The maximum gap near the Fermi level and maximum atomic spin moment of point defects in crystals that contain scandium

Below you will find 10 point defects in crystals that contain scandium, each with its maximum gap near the Fermi level and maximum atomic spin moment. These numbers were calculated, not measured: the method is LDA, and the program is CP2K 2026.2. The crystal structures themselves come from an earlier relaxation with PBEsol, a separate method.

| crystal | crystal structure | defect | max. gap near the Fermi level (eV) | max. spin moment of an atom (μB) |
|---|---|---|---|---|
| ScAl3O6 | R3 | Sc vacancy, cell of 39 atoms | 4.61 | 0.5 |
| ScAlO3 | R3c | Sc vacancy, cell of 39 atoms | 4.24 | 0.5 |
| Sc2Ge2O7 | C2/m | B-doped, cell of 33 atoms | 3.58 | 0.5 |
| Y3ScO6 | P3m1 | Cl-doped, cell of 30 atoms | 3.35 | 0.2 |
| NaScO2 | R-3m | Pb-doped, cell of 28 atoms | 2.19 | 0.4 |
| Sc3InO6 | R3 | Pb-doped, cell of 40 atoms | 1.93 | 0.4 |
| ScGa2InO6 | P-3m1 | Zn-doped, cell of 30 atoms | 1.89 | 0.2 |
| ScIn3O6 | R3 | 16.7% Cd | 1.78 | 0.2 |
| ScAl2InN4 | I-4 | 25% Cd, −1% biaxial strain in the (001) plane | 1.75 | 0.2 |
| ScZnInO4 | R3m | Zn-on-Sc antisite, cell of 28 atoms | 1.60 | 0.2 |

There is a tendency here: a larger maximum atomic spin moment usually goes along with a larger maximum gap near the Fermi level. The trend is not followed by Pb-doped Sc3InO6 and Cl-doped Y3ScO6. The maximum atomic spin moment of Pb-doped Sc3InO6 is larger (0.4 μB, against 0.2 μB for Cl-doped Y3ScO6), while the maximum gap near the Fermi level of Pb-doped Sc3InO6, at 1.93 eV, is smaller than the 3.35 eV of Cl-doped Y3ScO6.